Using GPAW at the SCAN level, the maximum atomic spin moments were computed for 8 crystals that contain manganese, and the table below reports them. The structures used here were relaxed beforehand with PBEsol, a separate method from the one used for the properties. The mean atomic mass is not a calculated result. It follows directly from the chemical formula.

| crystal | structure | max. spin moment of an atom (μB) | mean atomic mass (u) |
|---|---|---|---|
| CsRbMnH6 | F-43m | 3.04 | 31.04 |
| MnZnO3 | I4/mcm | 2.56 | 33.66 |
| SrMnO3 | I4/mcm | 2.58 | 38.11 |
| MnAl | CsCl type | 2.73 | 40.96 |
| MnAlFeNi | F-43m | 2.92 | 49.11 |
| MnGa | CsCl type | 3.34 | 62.33 |
| BaMn2As2 | I4/mmm | 3.67 | 79.41 |
| MnAlFeAu | F-43m | 3.45 | 83.68 |

In general, a larger maximum atomic spin moment goes along with a higher mean atomic mass in these crystals, with some exceptions. Not every pair fits the tendency. The maximum atomic spin moment of CsRbMnH6 (3.04 μB) is larger than that of SrMnO3 (2.58 μB), but the mean atomic mass of CsRbMnH6, 31.04 u, is lower than the 38.11 u found for SrMnO3.